Calculations with PBEsol in GPAW 26.7.0 provide the degree of spin polarisation near the Fermi level and maximum atomic spin moment of the 14 crystals of three elements shown in the table below.

| crystal | structure | degree of spin polarisation (%) | max. spin moment of an atom (μB) |
|---|---|---|---|
| CoNiO3 | R-3 | 85 | 0.793 |
| CeCoSi | P4/nmm | 77 | 0.498 |
| CoCuAg2 | P2/m | 66 | 1.582 |
| AlCo2Rh | Immm | 64 | 1.618 |
| Co6NiPt | Pmm2 | 62 | 1.741 |
| CeAl2Ni | Cmcm | 60 | 0.385 |
| MgCo3C | Pm-3m | 52 | 0.381 |
| CrNiAs | P-62m | 49 | 2.567 |
| Mn3Te2Se | Imm2 | 44 | 4.173 |
| Sr2Mn2O5 | P4/mmm | 39 | 3.128 |
| NbMnC2 | Amm2 | 34 | 0.896 |
| Al3CoPt4 | P3m1 | 27 | 1.153 |
| TiAlAg6 | Pmm2 | 8 | 0.283 |
| NiGe3S4 | Pmmm | 1 | 0.072 |

Of the crystals listed, CoNiO3 has the highest degree of spin polarisation near the Fermi level, at 85 %, and NiGe3S4 the lowest degree of spin polarisation near the Fermi level, at 1 %. Within this set of crystals, the degree of spin polarisation near the Fermi level does not appear to depend on the maximum atomic spin moment in any systematic way.